## Crystals of space group Im-3m: density, Young's modulus, volume per atom and bulk modulus

Listed: density, Young's modulus, volume per atom and bulk modulus of 10 crystals of space group Im-3m, computed with PBE in SIESTA 5.4.2.

<table>
<tr><th>crystal</th><th>density (g/cm³)</th><th>Young's modulus (GPa)</th><th>volume per atom (Å³)</th><th>bulk modulus (GPa)</th></tr>
<tr><td>Cs4I3Cl</td><td>4.4</td><td>20.7</td><td>45.0</td><td>15.33</td></tr>
<tr><td>Cs4IBr3</td><td>4.4</td><td>22.1</td><td>41.9</td><td>16.78</td></tr>
<tr><td>Cs4I3Br</td><td>4.5</td><td>22.1</td><td>45.9</td><td>15.97</td></tr>
<tr><td>Cs4ICl3</td><td>4.1</td><td>22.9</td><td>38.8</td><td>18.28</td></tr>
<tr><td>Sr3Ca4La</td><td>2.7</td><td>26.1</td><td>43.5</td><td>18.88</td></tr>
<tr><td>SrCa4La3</td><td>3.4</td><td>35.5</td><td>40.3</td><td>24.02</td></tr>
<tr><td>Mg3ScAg4</td><td>5.9</td><td>73.4</td><td>19.2</td><td>68.97</td></tr>
<tr><td>MgSc3Ag4</td><td>6.2</td><td>82.4</td><td>19.9</td><td>79.94</td></tr>
<tr><td>Al4RhIr3</td><td>11.9</td><td>268.9</td><td>13.7</td><td>221.62</td></tr>
<tr><td>Al4RhRu3</td><td>7.9</td><td>271.1</td><td>13.6</td><td>200.04</td></tr>
</table>

The highest density is found for Al4RhIr3 (11.9 g/cm³), the lowest for Sr3Ca4La (2.7 g/cm³). A larger volume per atom mostly goes with a lower density here. Compare Cs4I3Br (volume per atom 45.9 Å³, density 4.5 g/cm³) with SrCa4La3 (volume per atom 40.3 Å³, density 3.4 g/cm³). Cs4I3Br has the larger volume per atom, yet the higher density. Mean atomic mass: 124.03 u for Cs4I3Br, 83.08 u for SrCa4La3. This accounts for the greater density of Cs4I3Br, even though its volume per atom is larger, because density is mean atomic mass divided by volume per atom. The volume per atom of Al4RhIr3 (13.7 Å³) is close to that of Al4RhRu3 (13.6 Å³). Their density, however, is 11.9 g/cm³ and 7.9 g/cm³ respectively.